### Calculated band gap, density and formation energy of crystals of space group I4/mmm that contain nitrogen

This table gives the band gap, density and formation energy of 8 crystals of space group I4/mmm that contain nitrogen. The values come from r2SCAN calculations run in the unnamed code.

| crystal | band gap (eV) | density (g/cm³) | formation energy (eV/atom) |
|---|---|---|---|
| Th2SeN2 | 2.28 | 9.206 | -2.1709 |
| Th2SN2 | 2.35 | 8.809 | -2.1614 |
| Th2TeN2 | 2.04 | 9.277 | -2.0882 |
| Ti2NbCN2 | 0.00 | 6.242 | -1.4832 |
| Zr3C2N | 0.00 | 6.773 | -1.4029 |
| LaN2 | 0.00 | 6.390 | -0.9937 |
| Nb3CN2 | 0.00 | 8.043 | -0.9909 |
| YGaIn2N4 | 0.45 | 7.395 | -0.4446 |

In most cases, the crystal with the higher density also has the larger band gap. Some pairs break this pattern. Th2TeN2 and Th2SN2 form an exception. The density of Th2TeN2 is 9.277 g/cm³, against 8.809 g/cm³ for Th2SN2. The band gap of Th2TeN2 is 2.04 eV, which is smaller than the 2.35 eV of Th2SN2. The mean band gap is 2.22 eV for the 3 crystals that contain thorium. It is 0.09 eV for the remaining crystals. In the series Th2SN2 2.35 eV, Th2SeN2 2.28 eV, Th2TeN2 2.04 eV, only one element changes, moving down its group. The band gap decreases every time.